The values in the table are not measured but calculated: Young's modulus, transverse speed of sound and volume per atom for 9 crystals that contain silicon, obtained with PET-OMAD-S in UPET 0.3.1.

| crystal | Young's modulus (GPa) | transverse speed of sound (km/s) | volume per atom (Å³) |
|---|---|---|---|
| ZrSi4GeN8 (F-43m) | 307.43 | 4.92 | 9.448 |
| NbPtSi2 (Pmmm) | 165.01 | 2.46 | 14.282 |
| TaPtSi2 (P4/mmm) | 153.54 | 2.11 | 14.319 |
| Pt6Si2Ge (Fmmm) | 136.96 | 1.79 | 15.636 |
| Zr4Ag4Si3Ge5 (I4mm) | 163.94 | 2.93 | 17.161 |
| Mg3Cd5Si4 (P-43m) | 67.80 | 2.29 | 21.074 |
| Si10GeSn (Cm) | 111.80 | 3.78 | 21.207 |
| Si7Sn (P-4m2) | 102.24 | 3.62 | 21.579 |
| Si3Sn (R3m) | 88.72 | 3.08 | 23.284 |

Crystals with a larger volume per atom mostly have a lower Young's modulus. A case that runs against it is Si7Sn, whose volume per atom of 21.579 Å³ exceeds the 21.074 Å³ of Mg3Cd5Si4, while its Young's modulus of 102.24 GPa is higher than the value for Mg3Cd5Si4, 67.80 GPa. If we separate the 3 crystals that contain tin from the rest, the mean volume per atom is 22.023 Å³ for the first group and 15.320 Å³ for the second. Of the crystals in the table, Si3Sn has the largest volume per atom, 23.284 Å³, and ZrSi4GeN8 the smallest, 9.448 Å³.